This table covers 10 point defects in crystals that contain iron. Listed are density of states near the Fermi level and maximum atomic spin moment, calculated at the r2SCAN level with the unnamed code. All structures had been relaxed with PBEsol before these calculations.

```json
[
  {"crystal": "FeCo2NiB2", "crystal structure": "Cm", "defect": "Ru-doped, cell of 36 atoms", "DOS within 0.4 eV of the Fermi level (states/eV per atom)": 0.710, "max. spin moment of an atom (μB)": 2.5},
  {"crystal": "GaFe6Bi", "crystal structure": "P-6m2", "defect": "Cu-doped, cell of 24 atoms", "DOS within 0.4 eV of the Fermi level (states/eV per atom)": 0.502, "max. spin moment of an atom (μB)": 2.7},
  {"crystal": "FeCoNi", "crystal structure": "I4mm", "defect": "Pt-doped, cell of 27 atoms", "DOS within 0.4 eV of the Fermi level (states/eV per atom)": 0.778, "max. spin moment of an atom (μB)": 2.9},
  {"crystal": "Fe4CoNi2Pt", "crystal structure": "P4/mmm", "defect": "Ga-doped, cell of 32 atoms", "DOS within 0.4 eV of the Fermi level (states/eV per atom)": 0.694, "max. spin moment of an atom (μB)": 2.9},
  {"crystal": "FeNi", "crystal structure": "Fmmm", "defect": "Ni-on-Fe antisite (next to 6 Fe and 6 Ni), cell of 32 atoms", "DOS within 0.4 eV of the Fermi level (states/eV per atom)": 0.727, "max. spin moment of an atom (μB)": 3.0},
  {"crystal": "Fe6CoPt", "crystal structure": "R-3m", "defect": "Fe-on-Pt antisite, cell of 32 atoms", "DOS within 0.4 eV of the Fermi level (states/eV per atom)": 0.412, "max. spin moment of an atom (μB)": 3.0},
  {"crystal": "Cr2FeS4", "crystal structure": "spinel", "defect": "S interstitial, cell of 29 atoms", "DOS within 0.4 eV of the Fermi level (states/eV per atom)": 0.374, "max. spin moment of an atom (μB)": 3.0},
  {"crystal": "Fe6PdPt", "crystal structure": "P4/mmm", "defect": "Pt-on-Pd antisite, cell of 32 atoms", "DOS within 0.4 eV of the Fermi level (states/eV per atom)": 0.833, "max. spin moment of an atom (μB)": 3.0},
  {"crystal": "FeNi6Pt", "crystal structure": "Fm-3m", "defect": "Co-doped, cell of 32 atoms", "DOS within 0.4 eV of the Fermi level (states/eV per atom)": 0.799, "max. spin moment of an atom (μB)": 3.3},
  {"crystal": "MnFeCo2Ni4", "crystal structure": "Pmm2", "defect": "25% Cu", "DOS within 0.4 eV of the Fermi level (states/eV per atom)": 0.656, "max. spin moment of an atom (μB)": 3.5}
]
```

The data show no consistent pattern between maximum atomic spin moment and density of states near the Fermi level.